For 8 iodine vacancies, the maximum shift of a host atom, outward shift of the neighbours and defect formation energy were calculated with PET-OMat-S+D3(BJ) using UPET, and the results are collected in the table below.

\begin{tabular}{lrrrrr}
\hline
crystal & crystal structure & defect & max. shift of a host atom (Å) & mean outward shift of neighbours (Å) & defect formation energy (eV) \\
\hline
Cs3RbI2Br2 & R-3m & I vacancy, cell of 31 atoms & 0.073 & 0.025 & 3.50 \\
CsGeIBr2 & Amm2 & I vacancy, cell of 29 atoms & 0.360 & 0.029 & 2.36 \\
SbSeI & Pnma & I vacancy, cell of 23 atoms & 0.122 & 0.102 & 2.02 \\
NbSbI4Cl4 & Imm2 & I vacancy (1-fold site), cell of 29 atoms & 0.648 & 0.245 & 1.55 \\
MgScSe2I & I-4m2 & I vacancy, cell of 24 atoms & 0.284 & 0.276 & 2.89 \\
CaMg2I6 & – & I vacancy (next to 3 Mg), sheet, cell of 26 atoms & 0.320 & 0.313 & 3.12 \\
MgHgI4 & P2\_1/m & I vacancy (site 3 of 4), cell of 23 atoms & 2.118 & 1.556 & 2.21 \\
CuI & zinc blende & I vacancy, cell of 31 atoms & 2.341 & 2.341 & 3.00 \\
\hline
\end{tabular}

The outward shift of the neighbours and the maximum shift of a host atom tend to increase together: crystals with a larger outward shift of the neighbours mostly show a larger maximum shift of a host atom. The I vacancy in MgScSe2I departs from this tendency: its outward shift of the neighbours is larger than that of the I vacancy in CsGeIBr2 (0.276 Å against 0.029 Å), yet its maximum shift of a host atom is smaller (0.284 Å against 0.360 Å). The largest maximum shift of a host atom in the table belongs to the I vacancy in CuI, at 2.341 Å, while the smallest is that of the I vacancy in Cs3RbI2Br2, at 0.073 Å. Each defect is taken to be neutral, and its energy is calculated for the exchange of atoms with the pure elements.